For 18 crystals that contain platinum we calculated the elastic constant C13 and volume per atom with EAM, using LAMMPS 22 Jul 2025, and the results are collected in the table below.

```
crystal              C13 (GPa)  volume per atom (Å³)
Cu4Ag3Pt (R3m)            83.4                  14.3
CoCu2Pt (R3m)             92.5                  12.3
CoPd6Pt (R-3m)            99.2                  14.7
Al4CoNi2Pt (I4/mmm)      116.5                  13.5
Co2NiCu4Pt (P4mm)        119.2                  11.8
Fe9Pd2Pt (P4/mmm)        136.7                  12.4
FeNiPt2 (P3m1)           141.8                  12.9
Fe4Ni3Pt (I4/mmm)        145.0                  11.4
FeNi3Pd3Pt (P-4m2)       155.3                  13.0
Au8Pt (I4/mmm)           158.4                  16.8
CoNiPt (I4mm)            175.2                  12.0
Co2NiPt (I4/mmm)         177.4                  11.7
Fe2PdPt (I4/mmm)         179.1                  13.0
Fe5Co6CuPt2 (P4mm)       180.6                  11.5
Ni2PdPt (I4/mmm)         183.6                  12.8
Ni3Pd2Pt3 (P4mm)         183.7                  13.4
Fe3Co4Pt (P4/mmm)        194.2                  11.4
NiPt2W (P4/mmm)          205.7                  14.5
```

Sorting the crystals by volume per atom gives no clear ordering of the elastic constant C13. A similar volume per atom, 11.8 Å³ for Co2NiCu4Pt and 11.7 Å³ for Co2NiPt, does not mean a similar elastic constant C13 here: the values are 119.2 GPa and 177.4 GPa.